# Calculated band gaps of crystals that contain oxygen

We report the band gaps of 10 crystals that contain oxygen, calculated at the DD-r2SCANH level with the unnamed plane-wave code. The structures used here come from relaxations with r2SCAN. Mean atomic masses follow directly from the chemical formulae and were not computed.

```
crystal     structure  band gap (eV)  mean atomic mass (u)
Ba3TiSn2O9      P-3m1           5.21                  56.1
Hf3SnO8          Immm           5.51                  65.2
MgSiO3           Cmcm           9.00                  20.1
SrZrO3         I4/mcm           6.25                  45.4
Sr2SnO4          Cmce           5.99                  51.1
LaBiO4           C2/c           3.02                  68.6
MgO         CsCl type           5.90                  20.2
BaZrO3         I4/mcm           5.61                  55.3
YBiO4            C2/c           2.71                  60.3
LuBiO4           C2/c           2.35                  74.7
```

Band gaps range from 2.35 eV for LuBiO4 to 9.00 eV for MgSiO3. The data show a tendency for band gap to be smaller where mean atomic mass is higher. Compared with Ba3TiSn2O9, Hf3SnO8 has a higher mean atomic mass (65.2 u versus 56.1 u) and yet a larger band gap (5.51 eV versus 5.21 eV). The 3 crystals that contain bismuth have a mean band gap of 2.69 eV, the others 6.21 eV. Nearly the same mean atomic mass (20.1 u, 20.2 u) does not imply similar band gap, as MgSiO3 (9.00 eV) and MgO (5.90 eV) show.